Computed effective hole mass and band gap across crystals of space group R3m that contain sulfur

Here we look at 8 crystals of space group R3m that contain sulfur. Their effective hole mass and band gap were calculated in VASP with r2SCAN, and the table below shows the results. The structures entering these calculations come from an earlier relaxation with PBEsol. The column with the mean atomic mass is derived from the formula and does not come from the calculations.

```
crystal      hole mass (mₑ)  mean atomic mass (u)  band gap (eV)
Ge4SnTe4S             0.063                 95.17           0.50
Tl3SbS3               0.383                118.73           1.49
Zn3Be2SeS4            0.511                 42.14           3.38
Ge4SnTe2S3            0.082                 76.06           0.33
Zn3Be2Se2S3           0.495                 46.83           2.68
Ga2CS                 0.295                 45.88           1.16
Ge7Se4S3              0.092                 65.75           0.37
Zn3Pb2SeS4            0.415                 81.78           0.58
```

As a rule, though not without exceptions, the crystals whose effective hole mass is larger are also those whose band gap is larger. Not every pair follows the trend. Compare Ge4SnTe2S3 and Ge4SnTe4S: the effective hole mass is 0.082 mₑ for Ge4SnTe2S3 and 0.063 mₑ for Ge4SnTe4S, while the band gap is 0.33 eV and 0.50 eV, so here the band gap is smaller for the crystal whose effective hole mass is larger. If we split the table into the 3 crystals that contain germanium and the remaining ones, the mean band gap is 0.40 eV for the first group and 1.86 eV for the second. Of all the crystals here, Zn3Be2SeS4 has the largest band gap (3.38 eV), while Ge4SnTe2S3 has the smallest (0.33 eV).